### Table of minimum direct gap, ionisation energy and electron affinity for films with (100) faces

Unnamed-code calculations at the HSE06 level gave the minimum direct gap, ionisation energy and electron affinity of the 13 films with (100) faces listed here. Structure relaxation was done separately, with PBEsol.

\begin{tabular}{lrrrrr}
\hline
crystal & crystal structure & film & minimum direct gap (eV) & ionisation energy (eV) & electron affinity (eV) \\
\hline
BaSrCu2O3(100) & – & 13 Å, Sr at the surface & 3.3 & 4.9 & 1.71 \\
Sr2Ca2Bi2O(100) & Imm2 & 4.8 Å & 1.0 & 2.8 & 1.83 \\
Ca4As2O(100) & I4/mmm & 9.0 Å & 1.1 & 3.2 & 2.10 \\
Li2ScInO4(100) & I-4m2 & 10.6 Å & 4.4 & 6.1 & 2.10 \\
Sr2ZnAsP(100) & Cmc2\_1 & 4.2 Å & 0.9 & 3.0 & 2.19 \\
PbClF(100) & P4/nmm & 6.1 Å & 4.5 & 6.9 & 2.52 \\
Sr2SO3(100) & – & 10 Å, S at the surface & 3.2 & 6.0 & 2.70 \\
Na3LiAgBr2Cl3(100) & Imm2 & 6.0 Å & 3.0 & 5.9 & 2.96 \\
SrCaTi2O6(100) & I-42m & 8.1 Å & 4.0 & 7.2 & 3.12 \\
LiGeBO4(100) & I-4 & 9.0 Å & 5.3 & 8.4 & 3.21 \\
AlGaInSb3(100) & Imm2 & 11.1 Å & 1.2 & 4.9 & 3.86 \\
In2CuAgS4(100) & I-4 & 5.6 Å & 1.7 & 5.7 & 4.03 \\
NbAlO4(100) & P2\_1 & 4.9 Å & 4.5 & 8.7 & 4.19 \\
\hline
\end{tabular}

Crystals with a higher ionisation energy mostly have a larger minimum direct gap. Compare Na3LiAgBr2Cl3(100) and BaSrCu2O3(100): the ionisation energy is 5.9 eV against 4.9 eV, the minimum direct gap 3.0 eV against 3.3 eV, so Na3LiAgBr2Cl3(100) combines a higher ionisation energy with a minimum direct gap that is smaller.